### Point defects in crystals that contain selenium: change in volume per atom and substitution energy

Calculated values of change in volume per atom and substitution energy are given for 8 point defects in crystals that contain selenium. All calculations were carried out in the unnamed code at the rVV10 level.

| crystal | crystal structure | defect | change in volume (%) | substitution energy (eV) |
|---|---|---|---|---|
| Hf5Te3Se7 | P3m1 | V-doped, cell of 45 atoms | −1.07 | 1.874 |
| VSe2 | CdI2 type | Bi-doped, cell of 27 atoms | 1.65 | 1.135 |
| HgSe | P3_221 | Ni-doped, cell of 24 atoms | −3.96 | 0.759 |
| Sb8Se3 | R-3m | Te-doped, cell of 33 atoms | 1.08 | 0.241 |
| HfSe2 | CdI2 type | La-doped, cell of 27 atoms | 2.94 | 0.057 |
| PtSe2 | CdI2 type | Ir-doped, cell of 54 atoms | −0.36 | 0.054 |
| SnSe2 | CdI2 type | Rh-doped, cell of 27 atoms | −3.34 | −0.389 |
| NbWSe4 | P-6m2 | Mo-doped, cell of 24 atoms | 0.02 | −0.425 |

Within this set of crystals, the change in volume per atom cannot be inferred from the substitution energy, since no clear connection between the two is present. Among the listed crystals, the substitution energy of V-doped Hf5Te3Se7 is highest and that of Mo-doped NbWSe4 is lowest, with 1.874 eV and −0.425 eV respectively.